# Table of calculated gap between filled and empty levels, maximum shift of a host atom and defect formation energy for point defects in crystals that contain fluorine

The table lists the calculated gap between filled and empty levels, maximum shift of a host atom and defect formation energy of 9 point defects in crystals that contain fluorine. All values were obtained with PBE in CP2K.

| crystal | crystal structure | defect | gap between filled and empty levels (eV) | max. shift of a host atom (Å) | defect formation energy (eV) |
|---|---|---|---|---|---|
| BaPbF6 | R-3m | Pb interstitial, +1.6% biaxial strain in the (0001) plane, cell of 25 atoms | 2.172 | 2.6 | -2.0 |
| CdPtF6 | R-3 | Cd interstitial, cell of 33 atoms | 1.157 | 1.0 | -0.1 |
| BaSrF4 | R-3m | Sr-on-Ba antisite, cell of 24 atoms | 6.253 | 0.1 | -0.1 |
| CdSnF6 | R-3 | Sn interstitial, cell of 33 atoms | 1.888 | 1.0 | 0.1 |
| CrF3 | R-3c | H interstitial, cell of 33 atoms | 0.000 | 0.3 | 1.2 |
| LuSc2F9 | Cmmm | Lu interstitial, cell of 25 atoms | 0.458 | 0.9 | 2.2 |
| CdF2 | fluorite | Cu interstitial, cell of 25 atoms | 0.000 | 0.1 | 3.0 |
| Cs2CdHgF6 | Fm-3m | Cs vacancy, cell of 29 atoms | 0.000 | 0.1 | 5.6 |
| KAgGeF6 | F-43m | Ge vacancy, cell of 35 atoms | 0.000 | 0.5 | 9.4 |

In general, a larger gap between filled and empty levels is accompanied by a lower defect formation energy. This trend is not followed by the Sr-on-Ba antisite in BaSrF4 and the Pb interstitial in BaPbF6. For the Sr-on-Ba antisite in BaSrF4, the gap between filled and empty levels is 6.253 eV and the defect formation energy is -0.1 eV, while for the Pb interstitial in BaPbF6 they are 2.172 eV and -2.0 eV. Thus the gap between filled and empty levels of the Sr-on-Ba antisite in BaSrF4 is larger, but its defect formation energy is higher.